Outward shift of the neighbours, defect formation energy, maximum shift of a host atom and density of states near the Fermi level computed for a set of point defects in crystals that contain carbon

The values of outward shift of the neighbours, defect formation energy, maximum shift of a host atom and density of states near the Fermi level shown here for 14 point defects in crystals that contain carbon were obtained from calculations with PBEsol, run in VASP.

```
crystal    crystal structure                                                                defect  mean outward shift of neighbours (Å)  defect formation energy (eV)  max. shift of a host atom (Å)  DOS within 0.4 eV of the Fermi level (states/eV per atom)
Si3GeSnC3               P3m1                      C-on-Si antisite (site 1 of 3), cell of 32 atoms                                 −0.12                           3.8                           0.99                                                       0.13
ZrHf4C5                 R-3m                             C vacancy (site 3 of 3), cell of 29 atoms                                  0.10                           1.1                           0.10                                                       0.15
ZrHfC2                P4/mmm                                   Zr-on-Hf antisite, cell of 32 atoms                                  0.01                           0.2                           0.01                                                       0.15
HfC                   I4/mmm  C vacancy, +0.5% biaxial strain in the (001) plane, cell of 31 atoms                                  0.08                          −0.7                           0.08                                                       0.19
Hf2TaC3                 Immm                             C vacancy (site 1 of 2), cell of 29 atoms                                  0.07                           1.1                           0.10                                                       0.22
HfTi3C2N2             P4/mmm                    Ti vacancy (next to 2 C and 4 N), cell of 31 atoms                                  0.11                           5.4                           0.12                                                       0.25
Hf2NbC3               I4/mmm                                   Nb-on-Hf antisite, cell of 30 atoms                                 −0.02                           0.8                           0.03                                                       0.26
TiTaWC3                 Imm2                                           W vacancy, cell of 29 atoms                                  0.05                           3.5                           0.11                                                       0.28
TiNbCN                   R3m                                          Nb vacancy, cell of 27 atoms                                  0.04                           3.8                           0.13                                                       0.29
HfTiCN                   R3m                                     N-on-C antisite, cell of 28 atoms                                  0.01                          −2.0                           0.02                                                       0.30
Ta5NbC3N3               Imm2                      C-on-N antisite (next to 5 Ta), cell of 36 atoms                                  0.00                           2.6                           0.06                                                       0.35
Re2C                P6_3/mmc                                    C-on-Re antisite, cell of 24 atoms                                 −0.01                           6.6                           0.09                                                       0.36
TaNbC2                 P-6m2                                          Ta vacancy, cell of 35 atoms                                  0.18                           4.5                           0.20                                                       0.59
V2AlC               P6_3/mmc                                          Al vacancy, cell of 31 atoms                                 −0.01                           3.1                           0.06                                                       0.63
```

The maximum shift of a host atom ranges from 0.01 Å for the Zr-on-Hf antisite in ZrHfC2 to 0.99 Å for the C-on-Si antisite in Si3GeSnC3. There is a general tendency for a larger maximum shift of a host atom to go with a higher defect formation energy. A departure from this pattern is seen for the C-on-Si antisite in Si3GeSnC3 and the C-on-Re antisite in Re2C. Their maximum shifts of a host atom are 0.99 Å and 0.09 Å, so the C-on-Si antisite in Si3GeSnC3 has the larger maximum shift of a host atom, but the defect formation energies are 3.8 eV and 6.6 eV, so the defect formation energy of the C-on-Si antisite in Si3GeSnC3 is lower. The comparison of the C vacancy in ZrHf4C5 with the Al vacancy in V2AlC also runs against the tendency. The maximum shift of a host atom of the C vacancy in ZrHf4C5 is larger (0.10 Å versus 0.06 Å), but its defect formation energy is lower (1.1 eV versus 3.1 eV). The defects are neutral, and their energies are for atoms exchanged with the pure elements.